## Calculated maximum atomic spin moment and maximum gap near the Fermi level for point defects in crystals that contain magnesium

This table covers 6 point defects in crystals that contain magnesium. Listed are maximum atomic spin moment and maximum gap near the Fermi level, calculated at the TPSS level with VASP. Geometries come from an earlier relaxation with PBEsol.

```
crystal,crystal structure,defect,max. spin moment of an atom (μB),max. gap near the Fermi level (eV)
MgTiB2O6,R-3,"Ti-on-Mg antisite, cell of 40 atoms",0.79,2.71
MgZn2O3,P3m1,"Cu-doped, cell of 36 atoms",0.59,0.56
MgTiO3,C2/m,"P-doped, cell of 30 atoms",0.38,1.55
Mg3CdO4,Pm,"Cd vacancy, cell of 31 atoms",0.34,1.89
MgCdTe2,P-4m2,"Bi-doped, cell of 32 atoms",0.29,1.50
Mg4TeSe3,P-43m,"As-doped, cell of 32 atoms",0.27,1.58
```

Values of maximum atomic spin moment range from 0.27 μB for As-doped Mg4TeSe3 to 0.79 μB for the Ti-on-Mg antisite in MgTiB2O6. Across these crystals, maximum gap near the Fermi level and maximum atomic spin moment vary without a clear connection.